Mean nearest-neighbour distance and density of states near the Fermi level of films with (111) faces

Below are calculated mean nearest-neighbour distance and density of states near the Fermi level for 7 films with (111) faces. Method: PBE, program: Quantum ESPRESSO.

\begin{tabular}{lrrrr}
\hline
crystal & crystal structure & film & mean nearest-neighbour distance (Å) & DOS within 0.2 eV of the Fermi level (states/eV per atom) \\
\hline
HfRh3(111) & Cu3Au type & 4.5 Å & 2.6553 & 1.22 \\
Pd(111) & fcc & 11.4 Å & 2.7851 & 2.32 \\
In2Pt(111) & antifluorite & 14.9 Å & 2.7925 & 0.42 \\
Co2Ir4P3(111) & – & 10 Å, Co at the surface & 2.3691 & 0.90 \\
Co(111) & fcc & 8.1 Å & 2.4296 & 0.81 \\
Ag(111) & fcc & 9.6 Å & 2.9185 & 0.31 \\
Au(111) & fcc & 14.4 Å & 2.9338 & 0.30 \\
\hline
\end{tabular}

On the whole, density of states near the Fermi level goes down as mean nearest-neighbour distance goes up: where the mean nearest-neighbour distance is larger, the density of states near the Fermi level tends to be lower. Pd(111) and Co2Ir4P3(111) go against this. Pd(111) has the larger mean nearest-neighbour distance of the two (2.7851 Å against 2.3691 Å), yet its density of states near the Fermi level is higher: 2.32 states/eV per atom against 0.90 states/eV per atom. A similar mean nearest-neighbour distance doesn't mean a similar density of states near the Fermi level. Pd(111) has 2.7851 Å and In2Pt(111) has 2.7925 Å, but their density of states near the Fermi level comes out at 2.32 states/eV per atom and 0.42 states/eV per atom.